For 7 crystals of space group P6_3mc, minimum direct gaps were computed using PW91 in GPAW 26.7.0, and the results are collected below. The crystal structures were relaxed beforehand with PBE+D3(BJ). Mean atomic masses come from the formulas, not from the calculations.

| crystal | mean atomic mass (u) | minimum direct gap (eV) |
|---|---|---|
| WTeSe | 130 | 1.38 |
| BiTeCl | 124 | 1.18 |
| HfSeS | 97 | 1.52 |
| SnSeS | 77 | 0.90 |
| MoTeSe | 101 | 1.28 |
| InTeCl | 93 | 0.80 |
| YTeCl | 84 | 2.02 |

Of all entries, YTeCl has the largest minimum direct gap (2.02 eV) and InTeCl the smallest (0.80 eV). Within this set, the mean atomic mass cannot be read off from the minimum direct gap.